Listed below are the electron affinity and band gap of 17 films that contain zinc. All values were obtained from r2SCAN calculations in the unnamed code.

\begin{tabular}{lrrrr}
\hline
crystal & crystal structure & film & electron affinity (eV) & band gap (eV) \\
\hline
ZnGeO3(10-11) & R-3 & 12.4 Å & 4.944 & 2.409 \\
ZnCdSe2(11-20) & R3m & 8.3 Å & 3.967 & 2.038 \\
HgZnTe2(11-20) & R3m & 8.9 Å & 3.905 & 1.423 \\
ZnAlPS(11-20) & – & 13 Å, P at the surface & 3.881 & 2.169 \\
TiZnO3(10-11) & R-3 & 16.7 Å & 3.720 & 3.229 \\
Zn5Te4Se(11-20) & R3m & 6.4 Å & 3.552 & 1.997 \\
ZnInAsTe(11-20) & R3m & 4.3 Å & 3.447 & 1.989 \\
MgZn3O4(100) & – & 11 Å, Mg at the surface & 3.446 & 1.814 \\
Mg2Zn2CdTe5(010) & Imm2 & 6.7 Å & 3.411 & 2.208 \\
MgZn2N2(10-11) & P-3m1 & 12.8 Å & 3.256 & 0.604 \\
Zn4CdTeSe4(11-20) & R3m & 4.1 Å & 3.216 & 2.769 \\
MgZnTe2(110) & – & 11 Å, Te at the surface & 3.167 & 2.539 \\
ZnSe(11-20) & R3m & 4.0 Å & 3.057 & 3.080 \\
MgZnO2(110) & P4/mmm & 8.5 Å & 2.747 & 1.873 \\
SrCaZn4P4(010) & C2/m & 4.0 Å & 2.477 & 1.952 \\
Mg3Zn2O5(010) & Immm & 6.4 Å & 2.254 & 3.018 \\
Ba2ZnAsN(010) & P2\_1/m & 4.1 Å & 1.238 & 1.123 \\
\hline
\end{tabular}

No clear relation between the electron affinity and the band gap is apparent in this table. A similar electron affinity does not imply a similar band gap, as seen for MgZn2N2(10-11) (3.256 eV, 0.604 eV) and Zn4CdTeSe4(11-20) (3.216 eV, 2.769 eV). Among the listed crystals, the electron affinity is largest for ZnGeO3(10-11) (4.944 eV) and smallest for Ba2ZnAsN(010) (1.238 eV).